This entry collects density of states near the Fermi level and distance to the site's neighbours for 13 point defects in crystals that contain gold. None of the values is measured: I calculated all of them in VASP with LDA.

\begin{tabular}{lrrrr}
\hline
crystal & crystal structure & defect & DOS within 0.4 eV of the Fermi level (states/eV per atom) & mean distance to neighbours (Å) \\
\hline
Ni4AgAuSn4 & Pm & 25\% As & 0.40 & 2.400 \\
InCoCuAu & F-43m & 25\% Al & 0.66 & 2.516 \\
NiCu2Au & P2/m & 25\% Li & 0.59 & 2.541 \\
AgAu2Sn & P-6m2 & As-doped, cell of 32 atoms & 0.45 & 2.643 \\
AuSn & NiAs type & 25\% Cu & 0.34 & 2.679 \\
Ti3Au & Pm-3n & 25\% Ni & 1.11 & 2.719 \\
CuAu2Sn3 & Cmc2\_1 & 16.7\% As & 0.36 & 2.738 \\
BaLaAuSi3 & Amm2 & Bi-doped, cell of 24 atoms & 0.51 & 2.739 \\
Ag2Au2PdSb & P-4m2 & 25\% Cd & 0.43 & 2.809 \\
AuPd & R-3m & Hg-doped, cell of 32 atoms & 0.60 & 2.811 \\
TiAu & P4/nmm & 25\% Ag & 0.59 & 2.941 \\
Hf2Al3Au & R-3m & 25\% Zr & 0.64 & 3.096 \\
LaAuSb2 & P4/nmm & 25\% Y & 0.29 & 3.253 \\
\hline
\end{tabular}

Sorting the crystals by distance to the site's neighbours brings no clear order into their density of states near the Fermi level. No crystal here exceeds the distance to the site's neighbours of LaAuSb2 with 25% Y, which is 3.253 Å, and none falls below that of Ni4AgAuSn4 with 25% As, which is 2.400 Å.